The table lists the densities of states near the Fermi level of 9 crystals that contain silicon, as calculated with PW91 in Quantum ESPRESSO. Relaxation of the crystal structures had been carried out with r2SCAN in advance. Unlike the other values, the mean atomic mass is obtained from the formula alone.

| crystal | mean atomic mass (u) | DOS within 0.2 eV of the Fermi level (states/eV per atom) |
|---|---|---|
| Ti3NbSi4 (Pmmm) | 43.6 | 0.62 |
| Si3C (P3m1) | 24.1 | 0.15 |
| Ta3NbSi4 (Pmmm) | 93.5 | 0.41 |
| Ta2WSi6 (C222) | 79.4 | 0.27 |
| Ta2SiGe (Immm) | 115.7 | 0.47 |
| HfSi (Cmmm) | 103.3 | 0.46 |
| Ta2MoSi6 (C222) | 69.6 | 0.29 |
| TiSi (Cmmm) | 38.0 | 0.58 |
| TaSi (Cmmm) | 104.5 | 0.41 |

Ti3NbSi4 has the highest density of states near the Fermi level of the table, 0.62 states/eV per atom, and Si3C the lowest, 0.15 states/eV per atom. No systematic connection between the mean atomic mass and the density of states near the Fermi level can be made out from the values listed.